# Comparing band gap and net spin moment per atom across crystals that contain strontium

Here we have calculated the band gap and net spin moment per atom for 6 crystals that contain strontium, using PBE+U as the method and VASP as the program, and collected the results in a table. Before these calculations, the crystal structures had already been relaxed with a different method, PBE. The mean atomic mass in the table is not a result of the calculations. It follows directly from the chemical formula.

```
crystal	structure	band gap (eV)	mean atomic mass (u)	net moment per atom (μB)
SrEuSe2	P4/mmm	0.902	99.38	1.8
SrEuO2	P4/mmm	0.348	67.89	1.8
SrEuS2	P4/mmm	0.719	75.93	1.8
Sr4Fe2NiPtO12	I4/mmm	0.000	45.40	0.5
Sr2FePtO6	P4/mmm	0.000	52.22	0.5
Sr3Ni2O5	Immm	0.000	46.02	0.2
```

The series SrEuO2 0.348 eV, SrEuS2 0.719 eV, SrEuSe2 0.902 eV replaces one element by the next one down its group, and the band gap increases with each replacement. There is a clear trend between the mean atomic mass and the band gap. On the whole, the crystals with a higher mean atomic mass also show a larger band gap.